### Calculated bulk modulus, density and Young's modulus of crystals of space group Amm2

We calculated the bulk modulus, density and Young's modulus of 16 crystals of space group Amm2 with PET-MAD-S 1.6, using UPET, and the results are given below. Unlike the other columns, the mean atomic mass was fixed by the formula alone.

```
crystal        bulk modulus (GPa)  density (g/cm³)  Young's modulus (GPa)  mean atomic mass (u)
Cs4Ag2BiSb                  14.84             5.21                  15.81                   135
K4Ag2BiSb                   17.23             4.18                  19.68                    88
CsKPb2Br6                   19.29             4.46                  17.67                   107
Cs2Pb2Br3Cl3                21.10             4.51                  22.66                   103
SrCa3Zn2P4                  41.80             2.87                  44.03                    46
MgCuH3F                     48.32             3.19                  62.53                    18
CaZrGa2Pb2                  51.56             7.68                  70.94                   114
MgHg3S4                     55.15             6.20                  38.34                    94
Zn4AlGaAg2Se8               57.65             5.28                  60.27                    75
AlGa3SbP3                   68.60             4.18                 101.16                    56
TiAl4Mo                    119.26             4.57                 181.24                    42
TiTaAl2                    125.26             7.20                 119.45                    71
AlB3P2N2                   163.97             3.07                 231.16                    19
TaNb4C5                    231.06             8.73                 199.39                    61
Hf3Nb5C5N3                 259.23             9.95                 376.45                    69
Pt3Ru7                     284.01            15.32                 332.18                   129
```

The lowest bulk modulus in the table belonged to Cs4Ag2BiSb (14.84 GPa), the highest to Pt3Ru7 (284.01 GPa). A higher Young's modulus tended to go with a higher bulk modulus. This did not hold for MgCuH3F and MgHg3S4. MgCuH3F had a higher Young's modulus (62.53 GPa, against 38.34 GPa for MgHg3S4), and yet its bulk modulus was lower: 48.32 GPa against 55.15 GPa. The mean bulk modulus was 18.41 GPa for the 3 crystals that contain caesium, against 117.16 GPa for the rest.